Calculations with LDA in GPAW 26.7.0 with local orbitals supplied the band gaps shown for the 11 crystals that contain bromine in this table. Structural relaxation was done separately, with r2SCAN+D3(BJ), prior to the calculations reported here. No calculation lies behind the mean atomic mass, which is determined by the composition given in the formula.

```json
[
  {"crystal": "CuBr2 (C2/m)", "mean atomic mass (u)": 74.5, "band gap (eV)": 0.000},
  {"crystal": "NbAlAs2Br2 (P2/m)", "mean atomic mass (u)": 71.6, "band gap (eV)": 0.000},
  {"crystal": "NbBrN (Pmn2_1)", "mean atomic mass (u)": 62.3, "band gap (eV)": 0.000},
  {"crystal": "TeBr2 (rutile)", "mean atomic mass (u)": 95.8, "band gap (eV)": 0.541},
  {"crystal": "TiPBr (P3m1)", "mean atomic mass (u)": 52.9, "band gap (eV)": 1.211},
  {"crystal": "AuBr (P4_2/ncm)", "mean atomic mass (u)": 138.4, "band gap (eV)": 1.396},
  {"crystal": "SrSnBr4 (P4/nmm)", "mean atomic mass (u)": 87.7, "band gap (eV)": 2.310},
  {"crystal": "SrPbBr4 (P4/nmm)", "mean atomic mass (u)": 102.4, "band gap (eV)": 2.333},
  {"crystal": "SrCaBr4 (P4/nmm)", "mean atomic mass (u)": 74.6, "band gap (eV)": 2.754},
  {"crystal": "BeBr2 (Ibam)", "mean atomic mass (u)": 56.3, "band gap (eV)": 4.949},
  {"crystal": "BeBrCl (Ima2)", "mean atomic mass (u)": 41.5, "band gap (eV)": 5.519}
]
```

Plotted against each other, the band gap and the mean atomic mass of these crystals scatter without a clear trend.